Below are the ionisation energy and band gap for 12 films that contain magnesium. I computed every value with HSE03 in VASP 6.6.1. All geometries come from an earlier relaxation with PBEsol.

\begin{tabular}{lrrrr}
\hline
crystal & crystal structure & film & ionisation energy (eV) & band gap (eV) \\
\hline
Mg3Bi2(11-20) & P-3m1 & 4.7 Å & 4.699 & 1.3 \\
MgTi2SnO6(0001) & – & 9 Å, Sn at the surface & 6.362 & 3.8 \\
Mg2BrCl3(11-20) & P-6m2 & 4.3 Å & 7.768 & 4.7 \\
MgZn3O4(11-20) & P3m1 & 8.1 Å & 6.822 & 3.1 \\
MgGeN2(100) & Pna2\_1 & 13.8 Å & 5.487 & 2.4 \\
YbMg2Sb2(0001) & P-3m1 & 7.4 Å & 4.187 & 1.9 \\
MgO(10-10) & wurtzite & 5.7 Å & 6.513 & 4.1 \\
MgTiO3(0001) & – & 9 Å, Mg at the surface & 6.925 & 5.0 \\
Mg2SeS(11-20) & R-3m & 9.4 Å & 5.300 & 1.8 \\
MgZnO2(110) & P4/mmm & 4.2 Å & 5.404 & 2.5 \\
Mg4CdS5(100) & I-4m2 & 6.0 Å & 6.514 & 3.4 \\
MgHg2SeS2(100) & I-4m2 & 6.3 Å & 5.839 & 1.7 \\
\hline
\end{tabular}

I see a tendency for the ionisation energy to be higher where the band gap is larger. Compare MgTi2SnO6(0001) and MgZn3O4(11-20). The band gap of MgTi2SnO6(0001) is larger (3.8 eV against 3.1 eV), and still its ionisation energy is lower (6.362 eV against 6.822 eV). Of all rows, Mg2BrCl3(11-20) shows the highest ionisation energy, at 7.768 eV. The lowest ionisation energy belongs to YbMg2Sb2(0001), at 4.187 eV.